Calculations with PBE in VASP have now been completed for 14 crystals of space group P6/mmm, and the table presents the resulting density of states near the Fermi level, mean nearest-neighbour distance and Fermi velocity. The mean atomic mass is given by the composition and is therefore independent of the calculations reported here.

```
crystal  DOS within 0.2 eV of the Fermi level (states/eV per atom)  mean atomic mass (u)  mean nearest-neighbour distance (Å)  mean Fermi velocity (×10⁵ m/s)
NaAg2                                                        0.260                  79.6                                 2.87                           12.47
InH2Cl                                                       0.153                  38.1                                 2.26                            9.36
CdBi2                                                        0.617                 176.8                                 3.28                            8.56
NbB2                                                         0.348                  38.2                                 2.02                            7.99
Ag2P                                                         0.386                  82.2                                 2.74                            7.48
LuB2                                                         0.289                  65.5                                 2.12                            6.83
YSi2                                                         0.615                  48.4                                 2.61                            6.66
MnB2                                                         0.322                  25.5                                 1.90                            4.78
TaGa2                                                        0.530                 106.8                                 2.67                            4.44
BaLi2                                                        0.736                  50.4                                 3.32                            4.38
BaRu2                                                        0.982                 113.2                                 2.78                            3.43
Zr                                                           0.980                  91.2                                 2.99                            3.19
VAl2                                                         0.956                  35.0                                 2.58                            2.34
DyGa2                                                        3.651                 100.6                                 2.71                            0.86
```

On the whole, Fermi velocity and density of states near the Fermi level move in opposite directions across the table, although individual crystals depart from this. The comparison of CdBi2 with MnB2 runs against this tendency. Although the Fermi velocity of CdBi2 is higher, at 8.56 ×10⁵ m/s compared with 4.78 ×10⁵ m/s, its density of states near the Fermi level of 0.617 states/eV per atom is higher than the 0.322 states/eV per atom of MnB2. Among all entries, the density of states near the Fermi level is highest for DyGa2, with 3.651 states/eV per atom, and lowest for InH2Cl, with 0.153 states/eV per atom.